### Table of maximum gap near the Fermi level and distance to the site's neighbours: point defects in crystals that contain gallium

The table gives maximum gap near the Fermi level and distance to the site's neighbours for 15 point defects in crystals that contain gallium, calculated with r2SCAN in the unnamed code.

```
crystal	crystal structure	defect	max. gap near the Fermi level (eV)	mean distance to neighbours (Å)
ScGaO3	R3c	12.5% Sn	3.59	2.188
GaAgO2	R-3m	Pb-doped, cell of 28 atoms	1.53	2.323
AgGaS2	I-42d	10% In	1.48	2.467
GaP	zinc blende	Br-doped, cell of 32 atoms	1.39	2.759
GaInS2	–	11.1% Ge, sheet	1.28	2.536
Al4GaSb5	Imm2	Te-doped, cell of 30 atoms	1.22	2.769
Ga3In4AsP6	Cm	Se-doped, cell of 28 atoms	1.04	2.653
GaAs	wurtzite	Li-doped, cell of 36 atoms	0.93	2.463
Ga3B4P7	I-4m2	12.5% Sn	0.57	2.455
AlGaIn2P4	Pm	25% Si	0.56	2.527
AlGa7As8	Pm	N-doped, cell of 32 atoms	0.54	2.047
GaB5As6	Cm	Ge-doped, cell of 36 atoms	0.50	2.088
GaN	rock salt	12.5% Co	0.48	2.068
GaCdSbS	R3m	Ge-doped, cell of 28 atoms	0.46	2.591
AlGa5SbAs5	P3m1	5% Ge	0.30	2.428
```

Te-doped Al4GaSb5 has the largest distance to the site's neighbours in the table, at 2.769 Å, and N-doped AlGa7As8 the smallest, at 2.047 Å. There is no clear relation between the maximum gap near the Fermi level and the distance to the site's neighbours in this table. Taking the 4 crystals that contain phosphorus, the distance to the site's neighbours averages 2.599 Å, against 2.361 Å for the remainder.